The table below contains 13 crystals of space group P4/mmm that contain molybdenum, together with their volume per atom and density as calculated in the unnamed plane-wave code with r2SCAN. The mean atomic mass is not a result of the calculations, but follows directly from the formula.

| crystal | mean atomic mass (u) | volume per atom (Å³) | density (g/cm³) |
|---|---|---|---|
| TiAg2MoO6 | 45.6 | 11.65 | 6.494 |
| TiAu2MoO6 | 63.4 | 11.80 | 8.922 |
| MnNi2PtMo4 | 93.9 | 13.50 | 11.549 |
| WMoO6 | 47.0 | 13.64 | 5.717 |
| AlRh2Mo | 82.2 | 13.85 | 9.854 |
| RuMoSi4 | 51.6 | 14.96 | 5.723 |
| VMo7 | 90.3 | 15.33 | 9.783 |
| TiMo7 | 89.9 | 15.60 | 9.572 |
| Ta3WMo2 | 153.1 | 16.69 | 15.236 |
| Ta5W4Mo | 173.6 | 16.75 | 17.214 |
| Ta5Mo3 | 149.1 | 16.96 | 14.593 |
| WMoS6 | 59.0 | 25.36 | 3.865 |
| WMoSe6 | 94.2 | 29.73 | 5.261 |

The density is highest for Ta5W4Mo, at 17.214 g/cm³, and lowest for WMoS6, at 3.865 g/cm³. On the whole, a higher mean atomic mass goes together with a higher density in this table.

One exception concerns WMoSe6 and TiAu2MoO6. The mean atomic mass is higher for WMoSe6 (94.2 u) than for TiAu2MoO6 (63.4 u), while the density of WMoSe6, at 5.261 g/cm³, is lower than that of TiAu2MoO6, at 8.922 g/cm³. Although its atoms are heavier, WMoSe6 is the less dense of the two. The reason is that they take up more room, with a volume per atom of 29.73 Å³ against 11.80 Å³ for TiAu2MoO6. Similarly, WMoS6 and TiAg2MoO6 do not conform. The mean atomic mass of WMoS6, 59.0 u, is higher than the 45.6 u of TiAg2MoO6. Even so, the density of WMoS6 (3.865 g/cm³) is lower than that of TiAg2MoO6 (6.494 g/cm³). Density is the mean atomic mass divided by the volume per atom. The volume per atom is 25.36 Å³ for WMoS6 and 11.65 Å³ for TiAg2MoO6, so the atoms of WMoS6, though heavier, are spread over enough room to give it the lower density.